# Results on elastic constant C12, shear modulus and density for crystals of space group I4/mmm

This report covers 12 crystals of space group I4/mmm. Their elastic constant C12, shear modulus and density were obtained from WC calculations carried out in SIESTA and are given in the following table.

| crystal | C12 (GPa) | shear modulus (GPa) | density (g/cm³) |
|---|---|---|---|
| In | 43 | 3.19 | 7.3 |
| Na | 9 | 4.15 | 1.0 |
| Sn | 48 | 13.94 | 7.2 |
| BaAu2Se2 | 45 | 18.49 | 9.5 |
| BaCu2Se2 | 25 | 22.44 | 6.6 |
| BaAg2Se2 | 34 | 23.28 | 7.0 |
| BaLi2Se2 | 12 | 25.58 | 4.5 |
| Y2AuO4 | 182 | 33.18 | 7.8 |
| Mg3Sn2As2O2 | 67 | 37.54 | 5.0 |
| Ti2N2O | 188 | 42.16 | 3.3 |
| Mg3Pb2As2O2 | 64 | 42.51 | 6.6 |
| NbSi2 | 141 | 136.33 | 5.7 |

The shear modulus ranges from 3.19 GPa for In to 136.33 GPa for NbSi2. On the whole, elastic constant C12 and shear modulus move in the same direction across the table, although individual crystals depart from this. This does not hold for Sn and BaLi2Se2. The elastic constant C12 is 48 GPa for Sn and 12 GPa for BaLi2Se2, while the shear modulus is 13.94 GPa and 25.58 GPa, so the shear modulus of Sn is lower. The series BaCu2Se2 22.44 GPa, BaAg2Se2 23.28 GPa, BaAu2Se2 18.49 GPa differs only in one element, taken from successive rows of the same group. Its shear modulus, however, does not vary monotonically.